Take 11 crystals of the CsCl type. Their minimum direct gaps, as listed below, were obtained from PBE calculations in FLEUR MaX-R8.1. Keep in mind that the mean atomic mass is not computed. It is fixed by the formula.

| crystal | mean atomic mass (u) | minimum direct gap (eV) |
|---|---|---|
| LiCl | 21 | 5.2 |
| KCl | 37 | 5.0 |
| CsI | 130 | 3.8 |
| RbI | 106 | 3.6 |
| NaI | 75 | 2.8 |
| CsH | 67 | 2.8 |
| TlCl | 120 | 2.2 |
| TlBr | 142 | 2.0 |
| RbAu | 141 | 1.9 |
| CsAu | 165 | 1.8 |
| InI | 121 | 1.2 |

In the table, LiCl has the largest minimum direct gap. That value is 5.2 eV. At the other end sits InI, with 1.2 eV. The minimum direct gap and the mean atomic mass tend to go opposite ways. A larger minimum direct gap usually comes with a lower mean atomic mass. There can be exceptions.

Not every pair follows this. For TlBr, the minimum direct gap is 2.0 eV, above the 1.2 eV of InI. But the mean atomic mass of TlBr is 142 u, which is higher than the 121 u of InI. Now split the table. 3 crystals contain chlorine. Their mean minimum direct gap is 4.1 eV. The others average 2.5 eV.